### Crystals that contain molybdenum: Fermi velocity, mean nearest-neighbour distance and maximum zone-centre phonon frequency without LO shift

Using r2SCAN as implemented in VASP, the Fermi velocity, mean nearest-neighbour distance and maximum zone-centre phonon frequency without LO shift were computed for 14 crystals that contain molybdenum. The table summarizes these values.

| crystal | structure | mean Fermi velocity (×10⁵ m/s) | mean nearest-neighbour distance (Å) | max. phonon at Γ, no LO shift (cm⁻¹) |
|---|---|---|---|---|
| MoN | rock salt | 5.96 | 2.165 | 107.33 |
| AuMo | CsCl type | 3.68 | 2.785 | 110.06 |
| Pt2Mo | I4/mmm | 2.41 | 2.740 | 169.58 |
| RuMo | Pmma | 3.70 | 2.679 | 206.03 |
| TiMo | Cmmm | 4.60 | 2.664 | 236.77 |
| Nb3Mo | Fm-3m | 5.92 | 2.819 | 239.52 |
| CoMo | Pmma | 4.05 | 2.572 | 258.84 |
| MoAs | I4_1md | 3.61 | 2.551 | 286.25 |
| IrMoSi | half-Heusler | 3.92 | 2.525 | 291.22 |
| CoMoSi | half-Heusler | 1.96 | 2.389 | 323.46 |
| MoP | I4_1md | 4.22 | 2.452 | 440.01 |
| NbMoN2 | P-3m1 | 6.04 | 2.190 | 574.64 |
| VMoN2 | P-3m1 | 4.85 | 2.091 | 621.23 |
| MoSiC2 | P3m1 | 3.65 | 1.933 | 775.89 |

As a rule, though not without exceptions, the crystals whose maximum zone-centre phonon frequency without LO shift is higher are those whose mean nearest-neighbour distance is smaller. A case that does not fit is that of CoMo and MoN. The maximum zone-centre phonon frequency without LO shift is 258.84 cm⁻¹ for CoMo and 107.33 cm⁻¹ for MoN, and the mean nearest-neighbour distance is 2.572 Å and 2.165 Å, so the crystal with the higher maximum zone-centre phonon frequency without LO shift here has the larger mean nearest-neighbour distance. Of all the entries, MoN shows the lowest maximum zone-centre phonon frequency without LO shift and MoSiC2 the highest, with values of 107.33 cm⁻¹ and 775.89 cm⁻¹ respectively.